## Band gap and mean nearest-neighbour distance of crystals with the spinel structure

The band gap and mean nearest-neighbour distance given here for 11 crystals with the spinel structure were calculated, with r2SCAN+rVV10 as the method and the unnamed code as the code.

| crystal | band gap (eV) | mean nearest-neighbour distance (Å) |
|---|---|---|
| Al2CdS4 | 3.0 | 2.44 |
| Cr2CdS4 | 1.3 | 2.43 |
| MnCr2S4 | 1.1 | 2.39 |
| ZnCr2S4 | 0.9 | 2.34 |
| Fe2CoO4 | 0.4 | 1.98 |
| Ga2CoO4 | 1.5 | 1.97 |
| V2CoO4 | 0.0 | 1.97 |
| Na2WO4 | 5.7 | 1.95 |
| Na2MoO4 | 4.9 | 1.94 |
| Al2CoO4 | 2.1 | 1.92 |
| CoNi2O4 | 0.0 | 1.91 |

Sorting by the mean nearest-neighbour distance does not put the band gap in any recognisable order here. With 1.94 Å and 1.92 Å, Na2MoO4 and Al2CoO4 are nearly equal in mean nearest-neighbour distance, yet the band gap is 4.9 eV for Na2MoO4 and 2.1 eV for Al2CoO4.